Computed distance to the site's neighbours, change in volume per atom and substitution energy for gallium-doped crystals that contain phosphorus

The distance to the site's neighbours, change in volume per atom and substitution energy shown here for 6 gallium-doped crystals that contain phosphorus were not measured but calculated, with PBE as implemented in the unnamed plane-wave code.

\begin{tabular}{lrrrrr}
\hline
crystal & crystal structure & defect & mean distance to neighbours (Å) & change in volume (\%) & substitution energy (eV) \\
\hline
Zn2CdSb2P4 & P-42m & Ga-doped, cell of 36 atoms & 2.54 & -0.28 & 0.0 \\
In6AsP5 & C222 & Ga-doped, cell of 24 atoms & 2.45 & -1.87 & -0.2 \\
AlInP2 & P-4m2 & Ga-doped, cell of 32 atoms & 2.41 & 0.06 & 0.5 \\
BeCdSn2P4 & I-4 & Ga-doped, cell of 32 atoms & 2.40 & -1.67 & -0.1 \\
MgGeP2 & Pna2\_1 & Ga-doped, cell of 32 atoms & 2.38 & 0.07 & 0.3 \\
Al2PN & R3m & Ga-doped, cell of 52 atoms & 2.01 & 0.09 & 0.8 \\
\hline
\end{tabular}

The highest substitution energy in the table was found for Ga-doped Al2PN (0.8 eV), the lowest for Ga-doped In6AsP5 (-0.2 eV). The change in volume per atom and the substitution energy tended to rise together: where the change in volume per atom was larger, the substitution energy was usually higher as well. This did not hold for Ga-doped MgGeP2 and Ga-doped AlInP2. The change in volume per atom of Ga-doped MgGeP2, 0.07 %, exceeded that of Ga-doped AlInP2, 0.06 %, but the substitution energy of Ga-doped MgGeP2 was lower, at 0.3 eV against 0.5 eV.

The defect energies were calculated for neutral defects, with atoms exchanged against the pure elements.